The following table holds results for 11 crystals that contain lithium, namely their volume per atom, transverse speed of sound, elastic constant C12 and density. These were computed with CHGNet 0.3.0 in the chgnet package.

| crystal | volume per atom (Å³) | transverse speed of sound (km/s) | C12 (GPa) | density (g/cm³) |
|---|---|---|---|---|
| LiInTe2 (I-42d) | 33.833 | 0.62 | 30.6 | 4.625 |
| LiZnAs (half-Heusler) | 17.801 | 1.16 | 34.4 | 4.579 |
| LiCrS2 (P-3m1) | 16.045 | 2.79 | 50.6 | 3.184 |
| LiZnP (half-Heusler) | 15.696 | 1.88 | 44.6 | 3.643 |
| LiNbO3 (R-3) | 11.689 | 2.02 | 76.6 | 4.201 |
| Li2SnO2 (P-3m1) | 11.535 | 2.76 | 64.8 | 4.739 |
| Li2TiMoO6 (R3) | 10.977 | 2.50 | 75.0 | 3.838 |
| LiTaO3 (R3c) | 10.937 | 3.00 | 46.7 | 7.163 |
| LiZnN (half-Heusler) | 9.957 | 2.72 | 84.5 | 4.799 |
| LiTiO2 (P4/mmm) | 8.823 | 3.65 | 119.3 | 4.084 |
| Li4Co3RuO8 (R-3m) | 8.613 | 2.80 | 87.5 | 5.225 |

Of the crystals in the table, LiTiO2 has the highest transverse speed of sound, at 3.65 km/s, and LiInTe2 has the lowest, at 0.62 km/s. The volume per atom mostly runs against the transverse speed of sound, so that a higher transverse speed of sound tends to come with a smaller volume per atom. Li2TiMoO6 and LiCrS2 are one counterexample. The transverse speed of sound of LiCrS2 (2.79 km/s) is higher than that of Li2TiMoO6 (2.50 km/s), but the volume per atom of LiCrS2 (16.045 Å³) is larger than that of Li2TiMoO6 (10.977 Å³).